**A table of distance to the site's neighbours, density of states near the Fermi level and substitution energy for point defects in crystals that contain copper**

The table below lists the distance to the site's neighbours, density of states near the Fermi level and substitution energy of 17 point defects in crystals that contain copper, all calculated with PBE in the unnamed code.

| crystal | crystal structure | defect | mean distance to neighbours (Å) | DOS within 0.4 eV of the Fermi level (states/eV per atom) | substitution energy (eV) |
|---|---|---|---|---|---|
| BaZnCuAs2 | I-4m2 | Cs-doped, cell of 25 atoms | 3.7642 | 0.450 | 2.07 |
| Y2Ga8Cu | P4/mmm | Ge-doped, cell of 33 atoms | 3.0530 | 0.376 | 0.14 |
| CuAu4 | R-3m | Pt-doped, cell of 35 atoms | 2.9150 | 0.310 | 0.09 |
| Cu3AuSn4 | P2/m | Bi-doped, cell of 32 atoms | 2.8656 | 0.367 | 0.31 |
| MnCuAs | Pnma | Zn-doped, cell of 24 atoms | 2.8011 | 0.551 | 0.35 |
| Al4CoCu2Ir | Cmm2 | Ni-doped, cell of 32 atoms | 2.7612 | 0.175 | 0.24 |
| Al3Cu2PtIr2 | Cmm2 | Zn-doped, cell of 32 atoms | 2.7015 | 0.376 | 0.21 |
| Cu2Sb | P4/nmm | Co-doped, −1.5% biaxial strain in the (001) plane, cell of 24 atoms | 2.6881 | 0.371 | 0.04 |
| InCoCuSb | Pmn2_1 | Hg-doped, cell of 32 atoms | 2.6876 | 0.619 | 0.63 |
| MgBe8CdCu2 | P-4m2 | Au-doped, cell of 48 atoms | 2.6791 | 0.175 | -0.39 |
| Cu5Au2Pd | P4/mmm | Li-doped, cell of 32 atoms | 2.6687 | 0.300 | -0.32 |
| Zn2NiCu | Pmmm | Pd-doped, −2.4% biaxial strain in the (010) plane, cell of 32 atoms | 2.6456 | 0.375 | -0.44 |
| Al3NiCu2 | P2/m | Li-doped, cell of 24 atoms | 2.6153 | 0.225 | 1.17 |
| Al4CuIr | R-3m | Pt-doped, cell of 24 atoms | 2.5701 | 0.372 | -0.51 |
| SrCu4As2 | R-3m | Se-doped, cell of 28 atoms | 2.5282 | 0.221 | -0.04 |
| CoCuSi4 | R-3m | Pd-doped, cell of 24 atoms | 2.4724 | 0.288 | -1.07 |
| SrCa2Cu3O6 | Cmmm | F-doped, cell of 24 atoms | 2.1107 | 0.187 | -1.39 |

No crystal here goes above the distance to the site's neighbours of Cs-doped BaZnCuAs2, which is 3.7642 Å, or below that of F-doped SrCa2Cu3O6, which is 2.1107 Å. As a rule of thumb, the distance to the site's neighbours tends to be larger where the substitution energy is higher. There are exceptions. Not all crystals follow this pattern. The substitution energy is higher for Li-doped Al3NiCu2 (1.17 eV) than for Pt-doped CuAu4 (0.09 eV), whereas the distance to the site's neighbours of Li-doped Al3NiCu2 (2.6153 Å) is smaller than that of Pt-doped CuAu4 (2.9150 Å). The 3 crystals that contain arsenic have a mean distance to the site's neighbours of 3.0312 Å. The others average 2.6738 Å.